This table holds calculated values of the Poisson's ratio, density and Debye temperature for 14 crystals that contain platinum. All calculations used PET-OMAD-S and were run in UPET.

| crystal | structure | Poisson's ratio | density (g/cm³) | elastic Debye temperature (K) |
|---|---|---|---|---|
| AuPt | P4/mmm | 0.426 | 20.499 | 173.6 |
| PtSi2 | fluorite | 0.425 | 8.768 | 220.8 |
| Au3Pt5 | I4/mmm | 0.420 | 20.749 | 185.6 |
| Cd8Cu3Pt | Pm-3m | 0.406 | 8.894 | 162.4 |
| AuPt | WC type | 0.405 | 20.366 | 202.8 |
| InPt4Sb | C2/m | 0.402 | 14.736 | 186.7 |
| HfPt3Si4 | Pm | 0.371 | 11.577 | 269.3 |
| Pt2Ge | I4/mmm | 0.370 | 15.613 | 244.3 |
| CuPt3 | Cu3Au type | 0.358 | 19.030 | 273.3 |
| ZnPt6Sn | Fm-3m | 0.357 | 18.430 | 264.3 |
| Ti5Pt3Si8 | Pm | 0.353 | 7.586 | 340.4 |
| Pt3W2Ge | Cm | 0.349 | 18.954 | 297.1 |
| Ti2PtMoSi4 | Pm | 0.348 | 7.226 | 381.2 |
| AlPtW6 | Pm-3 | 0.294 | 17.920 | 362.9 |

The highest Poisson's ratio belongs to AuPt (P4/mmm), at 0.426. The lowest belongs to AlPtW6, at 0.294. In most cases, the crystal with the higher Poisson's ratio has the lower Debye temperature. Against the tendency, the Debye temperature of PtSi2 is higher than that of Cd8Cu3Pt (220.8 K against 162.4 K), even though PtSi2 has the higher Poisson's ratio (0.425 against 0.406).